**On the lattice parameter a and density of crystals of space group P-42m that contain tin**

Here we turn to 10 crystals of space group P-42m that contain tin. Their lattice parameter a and density, as listed in the table, come from calculations with r2SCAN performed in VASP 6.6.1. Only the mean atomic mass is independent of the calculations. It is obtained from the formula of each crystal.

```
crystal     a (Å)  density (g/cm³)  mean atomic mass (u)
Si5SnC2    4.5064             3.81                 35.39
Si14GeSn   5.5244             2.88                 36.53
Si6GeSn    5.6040             3.39                 44.98
Si5GeSn2   5.7347             3.93                 56.31
Si6SnPb    5.7259             4.31                 61.80
LiMgPdSn   6.5307             6.26                 64.09
Si2Ge5Sn   5.7159             4.77                 67.25
SiGe5Sn2   5.8530             5.17                 78.58
Zn3Sn3As4  6.2010             5.54                 85.20
GeSnPb6    6.7255             7.73                179.32
```

No crystal in the table exceeds GeSnPb6 in lattice parameter a (6.7255 Å), and none falls below Si5SnC2 (4.5064 Å). The table shows a general tendency for the lattice parameter a to rise with the density, even if individual crystals depart from it. Counter to this trend, the density of Si2Ge5Sn (4.77 g/cm³) is higher than that of Si5GeSn2 (3.93 g/cm³), and yet the lattice parameter a of Si2Ge5Sn (5.7159 Å) is smaller than that of Si5GeSn2 (5.7347 Å). Splitting the table, one finds a mean lattice parameter a of 5.5235 Å among the 7 crystals that contain silicon and of 6.4857 Å among the others.